# Density of states near the Fermi level and Fermi velocity of crystals that contain palladium

For 8 crystals that contain palladium we calculated the density of states near the Fermi level and Fermi velocity with WC in GPAW, and the table collects those values. The structures weren't relaxed again. They had been relaxed with PBE before.

```
crystal     structure  DOS within 0.2 eV of the Fermi level (states/eV per atom)  mean Fermi velocity (×10⁵ m/s)
FePdRh2          P4mm                                                      1.437                           2.732
PdPt           P4/mmm                                                      1.918                           3.208
Fe2PdPt          P4mm                                                      0.765                           3.600
Fe2PdPt        P4/mmm                                                      0.670                           4.526
Cu3Pd      Cu3Au type                                                      0.377                           6.199
NiPdSi   half-Heusler                                                      0.618                           6.574
Pd2BiSb         P-6m2                                                      0.490                           7.794
AuPdSn2         P-3m1                                                      0.386                           8.840
```

The Fermi velocity spans from 2.732 ×10⁵ m/s for FePdRh2 up to 8.840 ×10⁵ m/s for AuPdSn2. There's a tendency here in the other direction. Where the Fermi velocity is higher, the density of states near the Fermi level is usually lower. Against the trend, Pd2BiSb has a higher Fermi velocity than Cu3Pd, 7.794 ×10⁵ m/s against 6.199 ×10⁵ m/s, and a density of states near the Fermi level that is higher, 0.490 states/eV per atom against 0.377 states/eV per atom. Averaged over the 3 crystals that contain iron, the Fermi velocity is 3.619 ×10⁵ m/s, while the others come to 6.523 ×10⁵ m/s.